## Maximum zone-centre phonon frequency without LO shift and static permittivity of crystals that contain hydrogen

What follows are calculated maximum zone-centre phonon frequency without LO shift and static permittivity for 10 crystals that contain hydrogen. I did the calculations in the unnamed plane-wave code at the PBEsol level.

```
crystal           max. phonon at Γ, no LO shift (cm⁻¹)  static relative permittivity
GaHO2 (Pmn2_1)                                    2232                            14
K2MgH4 (I4/mmm)                                   1192                             8
Li2PtH6 (Fm-3m)                                   2136                            11
Cs2PtH3F3 (Fmm2)                                  2310                             6
KLaZnH6 (P3m1)                                    1305                            25
CaH2 (Pnma)                                       1140                            11
SrH2 (Pnma)                                       1059                            10
ZnH4SeN2 (P2_1)                                   3313                             6
Li2H6SeSO10 (P1)                                  3473                             6
Ca2PH3O6 (P-62m)                                  3718                            14
```

I looked for a trend between maximum zone-centre phonon frequency without LO shift and static permittivity, but the values look scattered. If I take only the 3 crystals that contain oxygen, the maximum zone-centre phonon frequency without LO shift averages 3141 cm⁻¹. The others average 1779 cm⁻¹.